Each row is one of 12 crystals that contain mercury. The columns give the density and transverse speed of sound. These are calculated values (r2SCAN, the unnamed code).

| crystal | structure | density (g/cm³) | transverse speed of sound (km/s) |
|---|---|---|---|
| Mg3HgO4 | P2/m | 6.502 | 3.21 |
| MgIn4HgS8 | F-43m | 4.860 | 2.28 |
| Zn2CdHgS4 | P3m1 | 5.272 | 2.07 |
| Cu2HgSnTeSeS2 | Cm | 6.136 | 1.88 |
| MgZnHgTe3 | P3m1 | 5.719 | 1.67 |
| MgHgTeSe | P3m1 | 5.779 | 1.58 |
| Cd3HgTe3S | R3m | 6.057 | 1.54 |
| ZnHg3Se4 | P-43m | 7.367 | 1.48 |
| CdHg2Te3 | P3m1 | 6.996 | 1.38 |
| CdHgTeSe | P3m1 | 6.699 | 1.38 |
| CdHgTeS | P-4m2 | 6.477 | 1.36 |
| Hg4Se3S | Cm | 7.757 | 1.31 |

Compare the density and transverse speed of sound columns. Mostly, where the density is higher, the transverse speed of sound is lower. Not all crystals follow it. Mg3HgO4 has a higher density than MgZnHgTe3, 6.502 g/cm³ versus 5.719 g/cm³. Its transverse speed of sound, however, is higher: 3.21 km/s versus 1.67 km/s. The density of Mg3HgO4 is 6.502 g/cm³. That of CdHgTeS is 6.477 g/cm³, almost the same. Still, their transverse speed of sound values differ clearly: 3.21 km/s and 1.36 km/s.